### Computed minimum direct gap and effective electron mass of crystals that contain tellurium

Below are the minimum direct gap and effective electron mass of 11 crystals that contain tellurium. These were computed, not measured. We used r2SCAN as run in the unnamed plane-wave code.

```
crystal	minimum direct gap (eV)	electron mass (mₑ)
ZnTe (P6_3mc)	1.79	0.1
Zn5TeSe3S (Imm2)	1.60	0.1
MoTe3O12 (P4/m)	1.50	0.7
TaAu3Te2S2 (Cmm2)	1.49	0.3
Zn3PbTe4 (P6_3mc)	1.46	0.2
Na3VTe4 (P-43m)	1.40	2.7
CdPbTeSe (R3m)	1.18	0.2
Pb6TeSe5 (P3m1)	1.16	0.2
SrLaAgTeO6 (F-43m)	0.74	0.4
Zn3Cd2Te3Se2 (R3m)	0.65	0.1
Ag2GeTeS2 (Imm2)	0.40	0.1
```

Effective electron mass and minimum direct gap showed no clear relation in this table. The minimum direct gap was largest for ZnTe (1.79 eV) and smallest for Ag2GeTeS2 (0.40 eV).